The following table holds calculated Debye temperature, elastic constant C11 and formation energy for 7 crystals of space group P-6m2. The calculations used MACE-MPA-0 and were run in MACE.

| crystal | elastic Debye temperature (K) | C11 (GPa) | formation energy (eV/atom) |
|---|---|---|---|
| InCo4Bi | 238 | 185 | 0.395 |
| Ni3Pd | 409 | 314 | 0.090 |
| Co3Cu | 435 | 296 | 0.057 |
| MnBC | 785 | 548 | -0.016 |
| NbNi6Mo | 451 | 347 | -0.164 |
| Ti4CrAlN2 | 617 | 288 | -0.990 |
| Zr3MoN4 | 587 | 414 | -1.291 |

The Debye temperature ranges from 238 K for InCo4Bi to 785 K for MnBC. Crystals with a higher formation energy tend to have a lower Debye temperature, though not without exception. MnBC and Zr3MoN4 go against this tendency: MnBC has the higher formation energy of the two (-0.016 eV/atom against -1.291 eV/atom), yet its Debye temperature, 785 K, is higher than that of Zr3MoN4, 587 K.